# Sulfur vacancies compared by maximum shift of a host atom, defect formation energy and outward shift of the neighbours

Calculations with MACE-MPA-0 in MACE 0.3.16 gave the maximum shift of a host atom, defect formation energy and outward shift of the neighbours of the 12 sulfur vacancies in this table.

```
crystal    crystal structure                                                     defect  max. shift of a host atom (Å)  defect formation energy (eV)  mean outward shift of neighbours (Å)
Sr2SeS                P4/nmm                  S vacancy (site 1 of 2), cell of 31 atoms                            0.1                           4.9                                 0.033
In2SeS                     –                         S vacancy, sheet, cell of 35 atoms                            0.2                           2.4                                 0.157
NbW2S6                     –  S vacancy (next to 1 Nb and 2 W), sheet, cell of 26 atoms                            0.2                           2.8                                 0.114
Pb5Se3S2                C2/m                                S vacancy, cell of 29 atoms                            0.2                           1.9                                 0.048
CdPb2SeS2              P-3m1                                S vacancy, cell of 23 atoms                            0.4                           1.6                                 0.026
HfS2                       –                         S vacancy, sheet, cell of 35 atoms                            0.4                           2.7                                 0.349
ZnGa4HgS8                 C2                  S vacancy (site 2 of 4), cell of 27 atoms                            0.5                           2.7                                -0.148
Cd3SeS2                 P3m1                  S vacancy (site 2 of 2), cell of 23 atoms                            0.7                           2.6                                -0.263
Mg2ZnCdS4                R3m        S vacancy (next to 3 Mg and 1 Zn), cell of 31 atoms                            0.8                           4.1                                -0.281
MgZn2CdS4               P3m1        S vacancy (next to 1 Cd and 3 Zn), cell of 31 atoms                            0.9                           3.2                                -0.071
Al2CdS4                  I-4                                S vacancy, cell of 34 atoms                            1.1                           3.3                                -0.400
AgGaS2                 I-42d                                S vacancy, cell of 31 atoms                            1.1                           2.3                                -0.660
```

At 0.349 Å, the outward shift of the neighbours of the S vacancy in HfS2 is the largest. At -0.660 Å, that of the S vacancy in AgGaS2 is the smallest. As a tendency, the outward shift of the neighbours is smaller where the maximum shift of a host atom is larger. The S vacancy in HfS2 and the S vacancy in Sr2SeS go against it. Although the maximum shift of a host atom of the S vacancy in HfS2 (0.4 Å) is larger than that of the S vacancy in Sr2SeS (0.1 Å), its outward shift of the neighbours (0.349 Å) is larger than the 0.033 Å of the S vacancy in Sr2SeS.

All defects are neutral. Their energies refer to atoms exchanged with the pure elements.